Distance to the site's neighbours and change in volume per atom of point defects in crystals that contain tantalum, calculated values

This brief covers 13 point defects in crystals that contain tantalum. Their distance to the site's neighbours and change in volume per atom, as listed in the table, were calculated with PBE in SIESTA 5.4.2.

| crystal | crystal structure | defect | mean distance to neighbours (Å) | change in volume (%) |
|---|---|---|---|---|
| Ta2O5 | Cmmm | 25% W | 1.97 | −0.9 |
| TaN | WC type | 25% Hf, −2.4% biaxial strain in the (0001) plane | 2.23 | 0.5 |
| ZrTaCN | R3m | 25% Nb, +4.5% biaxial strain in the (0001) plane | 2.31 | 0.1 |
| TaSiC2 | P6_3mc | 25% Sb | 2.45 | 11.1 |
| TaNb2N3 | R32 | B-doped, −1% biaxial strain in the (0001) plane, cell of 24 atoms | 2.23 | 0.1 |
| TaMo | Cmmm | 25% Nb | 2.82 | 1.8 |
| K2TaNbO6 | P4/mmm | 8.33% Cl | 2.41 | 6.5 |
| Ti3TaSi4 | Pmmm | 8.33% Hf | 2.87 | 1.4 |
| TaNb | P4/nmm | 25% Hf | 3.00 | 2.7 |
| Ta3Al5 | Pmmm | 8.33% Zr, +1.2% biaxial strain in the (010) plane | 2.91 | 0.6 |
| TaNb4N5 | Amm2 | 25% Zr | 2.30 | 2.4 |
| TaNbO5 | Pm | W-doped, cell of 28 atoms | 1.96 | −0.5 |
| LiScTaS4 | P2/m | 25% Cl | 2.94 | 8.4 |

The largest distance to the site's neighbours in the table belongs to TaNb with 25% Hf (3.00 Å). The smallest belongs to W-doped TaNbO5 (1.96 Å). Crystals with a larger distance to the site's neighbours tend to have a larger change in volume per atom as well. The tendency does not hold for Ta3Al5 with 8.33% Zr compared with K2TaNbO6 with 8.33% Cl. Although the distance to the site's neighbours of Ta3Al5 with 8.33% Zr is larger, 2.91 Å as opposed to 2.41 Å, its change in volume per atom of 0.6 % is smaller than the 6.5 % of K2TaNbO6 with 8.33% Cl. With distance to the site's neighbours values of 2.91 Å and 2.94 Å, Ta3Al5 with 8.33% Zr and LiScTaS4 with 25% Cl are close in this respect. Their change in volume per atom, however, is 0.6 % and 8.4 % respectively.